# Calculated Debye temperature, Poisson's ratio, volume per atom and shear modulus of crystals that contain arsenic

We calculate the Debye temperature, Poisson's ratio, volume per atom and shear modulus of 7 crystals that contain arsenic with PBEsol, using VASP 6.6.1, and collect the results in the table below.

| crystal | elastic Debye temperature (K) | Poisson's ratio | volume per atom (Å³) | shear modulus (GPa) |
|---|---|---|---|---|
| MgSnAs2 (I-42d) | 243.52 | 0.316 | 27.57 | 21.5 |
| Li4Zn4As3P (P-43m) | 411.87 | 0.203 | 16.51 | 46.5 |
| Al4SbAs3 (Amm2) | 348.59 | 0.270 | 24.46 | 36.0 |
| CoAs (Pnma) | 455.71 | 0.287 | 12.87 | 89.3 |
| Ga2AgAsSeS (C222_1) | 256.43 | 0.328 | 22.66 | 25.0 |
| Y4As3P (Pm-3m) | 372.60 | 0.226 | 23.32 | 56.8 |
| Mg3BiAs (C2/m) | 224.49 | 0.320 | 24.39 | 18.5 |

- Of all entries, MgSnAs2 shows the largest volume per atom (27.57 Å³) and CoAs the smallest (12.87 Å³).
- The Debye temperature and the volume per atom mostly move in opposite directions: where the Debye temperature is higher, the volume per atom is usually smaller.
- MgSnAs2 and Mg3BiAs go against the tendency. The Debye temperature of MgSnAs2 is higher (243.52 K, compared with 224.49 K), and still its volume per atom is larger: 27.57 Å³ compared with 24.39 Å³.